## Table of density and lattice parameter a for crystals of space group P4_12_12

For 9 crystals of space group P4_12_12 the density and lattice parameter a were computed with SevenNet-l3i5, using SevenNet, and the results are listed below.

```
crystal   density (g/cm³)   a (Å)
TeO2                 5.63  4.9732
SiO2                 2.16  5.0948
GeO2                 3.66  5.1046
SeO2                 3.80  5.1894
LiAlO2               2.53  5.2300
LiGaO2               3.86  5.3767
BaPt2S3              7.03  6.9014
BaPt2Se3             7.63  7.2199
BaPt2Te3             7.67  7.5518
```

Looking at the lattice parameter a, the range runs from 4.9732 Å for TeO2 up to 7.5518 Å for BaPt2Te3. In most cases, a crystal whose lattice parameter a is larger also has a density that is higher. An example that does not fit is LiAlO2 against TeO2: 5.2300 Å against 4.9732 Å in lattice parameter a, but 2.53 g/cm³ against 5.63 g/cm³ in density, so the density of LiAlO2 is lower. Among the crystals, 3 contain platinum. Their average lattice parameter a is 7.2244 Å, against 5.1615 Å for the rest of the table. Going down the group in the series BaPt2S3 6.9014 Å, BaPt2Se3 7.2199 Å, BaPt2Te3 7.5518 Å, the lattice parameter a rises at every step.